### Computed density and volume per atom for a set of crystals of four elements

Table 1 gives calculated values of density and volume per atom for 12 crystals of four elements. The calculations used AM05 and were run in Quantum ESPRESSO. Mean atomic masses are fixed by the composition. They do not depend on the calculations.

```
crystal     structure  density (g/cm³)  volume per atom (Å³)  mean atomic mass (u)
Li2MnCoP2       P-4m2            4.030                  13.0                    32
Ca6SiGeO2      P4/mmm            3.027                  20.5                    37
AlGaIn2O6       P-6m2            6.222                  11.3                    42
La2MgSiO6      P4/mmm            6.431                  11.0                    43
InBPN            P3m1            5.193                  13.6                    43
ZnCdSn2O6          R3            6.917                  12.3                    51
InBAsN           P3m1            6.043                  14.7                    54
InBSbN           P3m1            6.372                  17.0                    65
Ba2TaBiO6       Fm-3m            7.937                  15.9                    76
ZrZnAg2Se4      I-42m            5.560                  25.7                    86
Cd2HgSeS2        P3m1            6.003                  26.2                    95
GaInBiAs          R3m            6.468                  30.1                   117
```

- In most cases, a higher mean atomic mass goes with a larger volume per atom.
- ZnCdSn2O6 runs against this tendency when compared with Ca6SiGeO2. Its mean atomic mass is higher, with 51 u as opposed to 37 u. Its volume per atom, however, is smaller, with 12.3 Å³ as opposed to 20.5 Å³.
- A further exception is La2MgSiO6, which has a higher mean atomic mass than Li2MnCoP2 (43 u against 32 u). Its volume per atom, however, is smaller, at 11.0 Å³ against 13.0 Å³.
- A single element is replaced by the next one down its group in the series InBPN 13.6 Å³, InBAsN 14.7 Å³, InBSbN 17.0 Å³. Each replacement raises the volume per atom.

Such results say nothing about whether each crystal can actually be made. Some of the crystals have so far been described only on paper.